We calculated the surface energy and density of states near the Fermi level of 10 films that contain zirconium with r2SCAN, using the unnamed plane-wave code, and collected the results in the table.

| crystal | crystal structure | film | surface energy (J/m²) | DOS within 0.2 eV of the Fermi level (states/eV per atom) |
|---|---|---|---|---|
| Zr3TiN2(010) | Amm2 | 7.7 Å | 2.30 | 0.722 |
| ZrOs(110) | CsCl type | 9.3 Å | 2.56 | 0.703 |
| ZrRu(110) | CsCl type | 9.1 Å | 2.29 | 0.726 |
| ZrTaC2(010) | C2/m | 6.4 Å | 3.43 | 0.507 |
| ZrPd7As2(100) | I4/mmm | 8.1 Å | 1.33 | 0.453 |
| ZrTiSi3Ge(100) | C2 | 4.4 Å | 1.38 | 0.424 |
| ZrHfTiN3(11-20) | P3m1 | 4.7 Å | 2.96 | 0.575 |
| ZrS(10-10) | NiAs type | 8.7 Å | 1.28 | 0.773 |
| Zr2Cu(001) | I4/mmm | 16.6 Å | 2.30 | 1.268 |
| ZrHf2TiN4(010) | C2/m | 4.7 Å | 2.97 | 0.455 |

- Start with the extremes: the surface energy is highest for ZrTaC2(010), at 3.43 J/m², and lowest for ZrS(10-10), at 1.28 J/m².
- There is no clear tendency between surface energy and density of states near the Fermi level among these crystals.
- Averaged over the 3 crystals that contain nitrogen, the surface energy is 2.74 J/m². The remaining crystals average 2.08 J/m².